The following table summarises Poisson's ratio, volume per atom and minimum optical phonon frequency for 6 crystals of space group R3m that contain carbon. The values were computed in Quantum ESPRESSO 7.5 at the PBEsol level.

```
crystal  Poisson's ratio  volume per atom (Å³)  min. optical phonon at Γ (cm⁻¹)
TiNbC               0.42                13.322                           220.30
ZrGeC2              0.37                14.076                            96.86
NbRuCN              0.37                10.493                           187.71
TiSiC2              0.35                11.585                           164.21
HfNbC               0.37                14.817                           160.07
ZrVC2               0.38                13.449                           139.54
```

For the crystals listed, the minimum optical phonon frequency shows no clear dependence on the Poisson's ratio.